Using VASP at the r2SCAN level, we computed the net spin moments per atom of 10 crystals of four elements. The table collects these results. The crystal structures had been relaxed with PBE+U before these calculations. The mean atomic mass is included for comparison. It is taken from the formula and does not depend on the calculations.

```
crystal     structure  net moment per atom (μB)  mean atomic mass (u)
Ca3MnCr2O8       P2_1                      0.64                  29.1
BaFe2As2O8        R-3                      0.61                  40.5
Sr3Co2O5F2     I4/mmm                      0.58                  41.6
Na3Cr2AgO6     P6_322                      0.33                  31.4
CrTlMo2O8       P-3m1                      0.25                  48.0
RbVZnF6          Imma                      0.22                  35.1
Li2Mn3GeO8     Cmc2_1                      0.00                  27.1
Sr3VRuO7         I4mm                      0.00                  43.9
NaMnTlO3         Fddd                      0.00                  55.1
Zn2FeAgF7        Imma                      0.00                  38.9
```

In this table the net spin moment per atom and the mean atomic mass show no clear relation to each other.